**The density of states near the Fermi level and distance to the site's neighbours of point defects in crystals that contain aluminium**

Using r2SCAN in the unnamed plane-wave code, I worked out the density of states near the Fermi level and distance to the site's neighbours for 9 point defects in crystals that contain aluminium, and these calculated values make up the table below.

```
crystal      crystal structure                      defect  DOS within 0.4 eV of the Fermi level (states/eV per atom)  mean distance to neighbours (Å)
NbAl2Ni                  I-4m2                    11.1% Ta                                                      0.772                           2.7240
AlPt3               Cu3Au type  Ga-doped, cell of 32 atoms                                                      0.583                           2.7656
NbAlCo2                Heusler  Ga-doped, cell of 32 atoms                                                      0.247                           2.5833
Al                      I4/mmm                    1.56% Ru                                                      0.347                           2.7449
AlGa5Ru6                  Pmmm                    8.33% Cu                                                      0.601                           2.6383
Al6Ni3PtRu2             P4/mmm                    16.7% Ge                                                      0.399                           2.8026
MnAl2FeRh4              P4/mmm  Ag-doped, cell of 32 atoms                                                      0.255                           2.6530
AlNi                 CsCl type                    3.12% Hf                                                      0.427                           2.5515
NbAlRu2                Heusler  Cd-doped, cell of 32 atoms                                                      0.237                           2.7393
```

No clear trend links the distance to the site's neighbours to the density of states near the Fermi level in this set of results. The distance to the site's neighbours is largest for Al6Ni3PtRu2 with 16.7% Ge, at 2.8026 Å, and smallest for AlNi with 3.12% Hf, at 2.5515 Å.